# The change in volume per atom and distance to the site's neighbours of point defects in crystals that contain indium from calculation

The table below collects the change in volume per atom and distance to the site's neighbours of 10 point defects in crystals that contain indium, all of which were calculated at the PBE+D3(BJ) level with CP2K.

| crystal | crystal structure | defect | change in volume (%) | mean distance to neighbours (Å) |
|---|---|---|---|---|
| Ga2In2SbAs3 | Amm2 | 12.5% Pb | 1.38 | 2.80 |
| GaInSe2 | R3m | 14.3% Pb, +2% biaxial strain in the (0001) plane | 1.09 | 2.88 |
| GaInTeSe | R3m | 11.1% Si | -0.54 | 2.64 |
| InAgAsCl | I2_12_12_1 | Hg-doped, cell of 32 atoms | -0.34 | 2.83 |
| AlIn7As6P2 | Pm | 16.7% Ge | 0.19 | 2.65 |
| In2SeS | P-6m2 | 6.25% Cd | -0.06 | 2.62 |
| GaIn5As6 | Pm | 8.33% Se | 1.27 | 2.74 |
| AlInAs2 | P-4m2 | 12.5% Cd, +2.4% biaxial strain in the (001) plane | 0.10 | 2.63 |
| Ga2In5Sb7 | R3m | 14.3% Te | 2.53 | 2.94 |
| In2TeSe | R3m | I-doped, cell of 28 atoms | 1.90 | 3.06 |

On the whole, the change in volume per atom and the distance to the site's neighbours rise together: where the change in volume per atom is larger, the distance to the site's neighbours is usually larger too. One pair that goes against it is AlIn7As6P2 with 16.7% Ge and Hg-doped InAgAsCl. Although AlIn7As6P2 with 16.7% Ge has the larger change in volume per atom, 0.19 % compared with -0.34 %, its distance to the site's neighbours of 2.65 Å is smaller than the 2.83 Å of Hg-doped InAgAsCl. The largest distance to the site's neighbours in the set belongs to I-doped In2TeSe (3.06 Å), and the smallest to In2SeS with 6.25% Cd (2.62 Å).